Calculations with PBE+D3(BJ), carried out in VASP, provide the lattice parameter c and band gap of the 6 crystals of space group R32 that contain oxygen listed in the table below.

| crystal | c (Å) | band gap (eV) |
|---|---|---|
| AgP2HO6 | 12.297 | 0.0 |
| LiHN2O6 | 15.960 | 0.0 |
| CuP2HO6 | 12.149 | 0.0 |
| KP2HO6 | 12.266 | 0.2 |
| NaP2HO6 | 11.902 | 1.8 |
| LiP2HO6 | 11.839 | 3.2 |

Of the crystals in the table, LiHN2O6 has the largest lattice parameter c (15.960 Å) and LiP2HO6 the smallest (11.839 Å). A tendency can be observed for the lattice parameter c to be smaller in crystals whose band gap is larger, though not without exceptions. KP2HO6 departs from this tendency: its band gap is larger than that of CuP2HO6 (0.2 eV against 0.0 eV), yet its lattice parameter c is larger (12.266 Å against 12.149 Å).